# Data brief: work function and surface energy of films with (010) faces that contain tin

Calculated values of work function and surface energy are given for 18 films with (010) faces that contain tin. The calculations used PBEsol in Quantum ESPRESSO 7.5.

```
crystal          crystal structure    film  work function (eV)  surface energy (J/m²)
Na6ZnSn2(010)                 C2/m   8.1 Å                 3.2                  0.437
SrScSi2Sn2(010)               Amm2   8.5 Å                 3.6                  0.641
CuAuSn8(010)                  C222   5.8 Å                 3.8                  0.401
InSn(010)                     C2/m  11.5 Å                 4.0                  0.426
AuSn4(010)                    Ccce  11.8 Å                 4.1                  0.458
PdSnS(010)                  Pca2_1  12.2 Å                 4.1                  1.073
CuAg3Sn2(010)                 Immm   4.2 Å                 4.2                  0.849
SiGeSn2(010)                  Fmm2   5.3 Å                 4.2                  0.497
CuPtSn2(010)                  Pnnm   3.5 Å                 4.4                  0.952
PdSn(010)                     Pnma   7.9 Å                 4.4                  1.249
CuAg2Sn(010)                P2_1/m   4.5 Å                 4.5                  0.861
Ag2PdSn(010)                P2_1/m   4.7 Å                 4.5                  0.915
GeSn2Pb3(010)                 Imm2   7.0 Å                 4.5                  0.501
CuAuSn2(010)                  Imm2  15.7 Å                 4.5                  1.172
Ni2CuSn(010)                  Ama2   9.2 Å                 4.6                  1.424
Cu2AuSn(010)                  Cmcm   9.6 Å                 4.6                  0.908
Si3Ge3SnC(010)                  Cm   7.7 Å                 4.7                  1.157
CdCu2SnO4(010)                C2/m   4.9 Å                 4.9                  0.944
```

Of all the entries, CdCu2SnO4(010) has the largest work function, at 4.9 eV. The smallest work function, 3.2 eV, is found for Na6ZnSn2(010). The work function and the surface energy broadly move together: crystals with a larger work function generally have a higher surface energy. For GeSn2Pb3(010) and PdSnS(010) the order is different: GeSn2Pb3(010) has the larger work function (4.5 eV versus 4.1 eV), while its surface energy (0.501 J/m²) is lower than that of PdSnS(010) (1.073 J/m²).